The table lists lattice parameter c, mean nearest-neighbour distance, density and lattice parameter b for 14 crystals of space group Pmn2_1 that contain iridium. I calculated every value with PBEsol, running GPAW.

\begin{tabular}{lrrrr}
\hline
crystal & c (Å) & mean nearest-neighbour distance (Å) & density (g/cm³) & b (Å) \\
\hline
PtIrGe2 & 6.19 & 2.47 & 14.082 & 5.5278 \\
FeIr2MoB2 & 6.66 & 2.23 & 13.702 & 6.0900 \\
Ir2SiGe & 6.24 & 2.45 & 13.658 & 5.5619 \\
PtIrSiGe & 6.11 & 2.44 & 13.429 & 5.4884 \\
AuIrGe2 & 6.15 & 2.48 & 13.354 & 5.7875 \\
PtIrSi2 & 6.03 & 2.40 & 12.700 & 5.4272 \\
IrRuSiGe & 6.45 & 2.46 & 11.601 & 5.8157 \\
NiIrGe2 & 6.04 & 2.40 & 11.412 & 5.3313 \\
PdIrSiGe & 6.12 & 2.43 & 11.100 & 5.4926 \\
CoIrSiGe & 6.24 & 2.35 & 10.855 & 5.4825 \\
NiIrSiGe & 5.94 & 2.38 & 10.587 & 5.2981 \\
TiIrGe2 & 6.10 & 2.51 & 10.103 & 5.5903 \\
Ga6CoIr & 6.33 & 2.38 & 8.486 & 6.3400 \\
Ti2NiIrSi2 & 7.11 & 2.43 & 8.180 & 6.1787 \\
\hline
\end{tabular}

Of all the crystals here, Ti2NiIrSi2 has the largest lattice parameter c (7.11 Å) and NiIrSiGe the smallest (5.94 Å). Crystals with a larger lattice parameter c mostly have a larger lattice parameter b as well, though not in every case. Against this, CoIrSiGe has a larger lattice parameter c than TiIrGe2 (6.24 Å against 6.10 Å), while its lattice parameter b is smaller: 5.4825 Å against 5.5903 Å. On average, the lattice parameter c is 6.16 Å for the 10 crystals that contain germanium and 6.53 Å for the others. The series NiIrSiGe 5.94 Å, PdIrSiGe 6.12 Å, PtIrSiGe 6.11 Å replaces one element by the next one down its group, and the lattice parameter c goes up at some steps and down at others.